## A table of computed degree of spin polarisation near the Fermi level and maximum zone-centre phonon frequency without LO shift for crystals of space group I4/mmm

We report the degree of spin polarisation near the Fermi level and maximum zone-centre phonon frequency without LO shift of 13 crystals of space group I4/mmm. All values were computed with PBE in the unnamed code.

```
crystal   degree of spin polarisation (%)  max. phonon at Γ, no LO shift (cm⁻¹)
MnSi2                                  72                                   485
Ni2Pt                                  71                                   246
Fe4Co3Ni                               70                                   277
Co2Cu                                  67                                   261
Co2Au                                  67                                   247
CePd2P2                                61                                   399
FeNi2                                  57                                   280
FeCo2                                  53                                   263
La2NiS4                                50                                   274
FePt2                                  31                                   254
Mn2Ni                                  26                                   288
GdNi2Ge2                               16                                   248
Mn2Au                                   8                                   253
```

At 72 %, MnSi2 shows the highest degree of spin polarisation near the Fermi level of the set. Mn2Au shows the lowest, with 8 %. In this set, the maximum zone-centre phonon frequency without LO shift does not follow the degree of spin polarisation near the Fermi level in any clear way.